Crystals of space group Pm: calculated density of states near the Fermi level, volume per atom and formation energy

The table below lists the density of states near the Fermi level, volume per atom and formation energy of 8 crystals of space group Pm, calculated with PBE in the unnamed code.

| crystal | DOS within 0.2 eV of the Fermi level (states/eV per atom) | volume per atom (Å³) | formation energy (eV/atom) |
|---|---|---|---|
| Pt4Si3Ge | 0.2 | 15.8 | -0.6123 |
| Pd3PtSiGe3 | 0.3 | 16.3 | -0.4861 |
| Pd4Si3Ge | 0.3 | 15.4 | -0.5089 |
| Ni4Si3Ge | 0.3 | 12.6 | -0.4454 |
| Fe2CoNiB4 | 0.5 | 7.9 | -0.3552 |
| Ni3Pd3Sn2 | 0.6 | 14.8 | -0.2792 |
| TiPt3Si4 | 0.6 | 15.5 | -0.6103 |
| Co3Ru3WMo | 0.7 | 13.0 | -0.0595 |

The volume per atom ranges from 7.9 Å³ for Fe2CoNiB4 to 16.3 Å³ for Pd3PtSiGe3. Crystals with a larger volume per atom tend to have a lower formation energy. One departure from the trend involves Pd3PtSiGe3 and TiPt3Si4: Pd3PtSiGe3 has the larger volume per atom of the two (16.3 Å³ versus 15.5 Å³) but the higher formation energy (-0.4861 eV/atom versus -0.6103 eV/atom). Ni3Pd3Sn2 and Ni4Si3Ge likewise do not follow the tendency. With 14.8 Å³, the volume per atom of Ni3Pd3Sn2 is larger than the 12.6 Å³ of Ni4Si3Ge, but its formation energy (-0.2792 eV/atom) is higher than that of Ni4Si3Ge (-0.4454 eV/atom). In the series Ni4Si3Ge 12.6 Å³, Pd4Si3Ge 15.4 Å³, Pt4Si3Ge 15.8 Å³, the volume per atom increases consistently as one element moves down its group. Separating the 3 crystals that contain nickel from the others gives mean values of the volume per atom of 11.8 Å³ and 15.2 Å³, respectively.

The present calculations give no indication of whether every crystal considered can be synthesised. Some exist only as hypothetical structures.